We calculate minimum direct gaps for 8 crystals of three elements with PBEsol, running Quantum ESPRESSO, and list the results below. The mean atomic mass is not a calculated result. It follows directly from the formula.

| crystal | structure | minimum direct gap (eV) | mean atomic mass (u) |
|---|---|---|---|
| Na3Li2F5 | R-3m | 6.8 | 18 |
| Ba3Zr2O7 | I4/mmm | 3.2 | 59 |
| PbICl | half-Heusler | 2.6 | 123 |
| CsNaSe | P4/nmm | 1.5 | 78 |
| NbFeSb | half-Heusler | 1.2 | 90 |
| CuInS2 | R-3m | 1.1 | 61 |
| ZrWO5 | Pm | 0.9 | 51 |
| Ga3InN4 | R3m | 0.6 | 48 |

The mean atomic mass does not follow the minimum direct gap in any clear way here. The minimum direct gap is largest for Na3Li2F5 (6.8 eV) and smallest for Ga3InN4 (0.6 eV).